Each row holds one of 13 crystals of space group Pmm2, together with its effective electron mass and Debye temperature. The values come from PBE calculations run in VASP 6.6.1.

| crystal | electron mass (mₑ) | elastic Debye temperature (K) |
|---|---|---|
| Ba2Li2AsP | 0.15 | 265.10 |
| Zn3CdTe2SeS | 0.08 | 226.99 |
| Al2SbAs | 0.14 | 324.22 |
| Mg2Cd2TeSe3 | 0.13 | 196.58 |
| Cd4TeS3 | 0.08 | 198.38 |
| Zn2Cd2Te2SeS | 0.07 | 205.10 |
| CsRbNa4B2O6 | 0.44 | 332.06 |
| MgPbSeS | 0.12 | 217.68 |
| Zn2Cd2TeSe3 | 0.06 | 207.10 |
| Zn2Be2TeSe3 | 0.18 | 315.22 |
| Al2In2SbAsP2 | 0.07 | 303.97 |
| Al3InSbAsP2 | 0.15 | 347.62 |
| Cd4Te2SeS | 0.05 | 173.43 |

Sorting by effective electron mass brings out a trend: the Debye temperature is mostly higher where the effective electron mass is larger, even if not in every case. One exception is Mg2Cd2TeSe3: its effective electron mass is larger than that of Al2In2SbAsP2 (0.13 mₑ against 0.07 mₑ), yet its Debye temperature is lower, at 196.58 K against 303.97 K. Of all entries, Al3InSbAsP2 has the highest Debye temperature (347.62 K) and Cd4Te2SeS the lowest (173.43 K). For the crystals that contain cadmium, 6 in number, the mean Debye temperature is 201.26 K. The rest come to 300.84 K.